### Calculated elastic constant C33, elastic constant C11 and minimum optical phonon frequency for crystals that contain tungsten

This entry recorded the elastic constant C33, elastic constant C11 and minimum optical phonon frequency of 8 crystals that contain tungsten. All values were calculated at the MACE-MPA-0 level with MACE 0.3.16.

```
crystal	structure	C33 (GPa)	C11 (GPa)	min. optical phonon at Γ (cm⁻¹)
Nb4WSi	P4/mcc	221.1	225.14	61
CrW2	P-3m1	363.3	274.11	61
Hf5WN6	P4/mmm	519.2	480.52	33
TaW3	P4_2/mmc	401.3	470.87	65
Ta4WMo5	P4/mmm	500.3	501.34	46
WP	WC type	611.4	422.60	290
Ta3W4	I4mm	376.6	322.51	22
Ta3Nb4WC4	P3m1	483.1	459.42	40
```

Of the crystals listed, Ta4WMo5 had the highest elastic constant C11, 501.34 GPa, and Nb4WSi had the lowest elastic constant C11, 225.14 GPa. Crystals with a higher elastic constant C33 tended to have a higher elastic constant C11 as well. The tendency did not hold for WP and TaW3. With a higher elastic constant C33 (611.4 GPa against 401.3 GPa), WP nevertheless had the lower elastic constant C11 of the two (422.60 GPa against 470.87 GPa).